### Crystals of space group Fm-3m that contain bromine: band gaps

The values below are calculated, not measured. They give the band gaps of 11 crystals of space group Fm-3m that contain bromine, from PBE runs in FLEUR. The structures used here come from an earlier relaxation with PBEsol. Unlike the other columns, the mean atomic mass follows directly from the formula.

| crystal | mean atomic mass (u) | band gap (eV) |
|---|---|---|
| Rb2SnBr6 | 85.45 | 1.2 |
| K2ScTlBr6 | 80.70 | 2.7 |
| Cs2PdBr6 | 94.63 | 0.7 |
| Cs2AgBiBr6 | 106.21 | 1.2 |
| Rb2PdBr6 | 84.09 | 0.5 |
| K6Br3N | 48.83 | 0.0 |
| CsRbCd2Br6 | 92.26 | 0.8 |
| Cs2NaYBr6 | 85.71 | 4.3 |
| Cs2CdHgBr6 | 105.82 | 0.0 |
| Rb2TeBr6 | 86.44 | 1.9 |
| Cs2SnBr6 | 95.99 | 1.3 |

Compare Cs2NaYBr6 with Rb2TeBr6. Their mean atomic mass is close, 85.71 u and 86.44 u. But the band gap is 4.3 eV for Cs2NaYBr6 and 1.9 eV for Rb2TeBr6. Knowing the mean atomic mass of a crystal here does not tell us much about its band gap.